The 12 crystals that contain bismuth in this table are compared by Debye temperature and minimum optical phonon frequency. The calculations used PBEsol and were run in GPAW. The mean atomic mass is not a calculated result. It follows directly from the chemical formula.

```
crystal       structure  elastic Debye temperature (K)  min. optical phonon at Γ (cm⁻¹)  mean atomic mass (u)
LuNiBi     half-Heusler                            267                           134.28                147.55
LiBiTe2            R-3m                            188                            64.51                117.78
ZnSiBiSb     I2_12_12_1                            222                            40.32                106.05
TiCoBi     half-Heusler                            320                           208.09                105.26
VFeBi      half-Heusler                            236                           193.86                105.26
AlInBiP            P3m1                            228                            36.43                 95.44
AlGaBiAs     I2_12_12_1                            249                            45.96                 95.15
B3BiSbAs           P3m1                            442                            69.74                 73.02
Li2LuBiS4          C2/m                            290                            60.43                 65.76
Sr2BiSbO6          C2/m                            353                            69.39                 60.20
BiCN2F             Cmcm                            346                            39.54                 53.60
B4BiP3             Amm2                            638                            98.85                 43.14
```

Crystals with a higher Debye temperature tend to have a lower mean atomic mass. Compare LuNiBi (Debye temperature 267 K, mean atomic mass 147.55 u) with AlInBiP (Debye temperature 228 K, mean atomic mass 95.44 u). The Debye temperature is higher for LuNiBi, but the mean atomic mass is higher, contrary to the tendency. A further case is given by TiCoBi, whose Debye temperature is 320 K and thus higher than that of AlGaBiAs (249 K). Its mean atomic mass, however, is higher: 105.26 u for TiCoBi against 95.15 u for AlGaBiAs.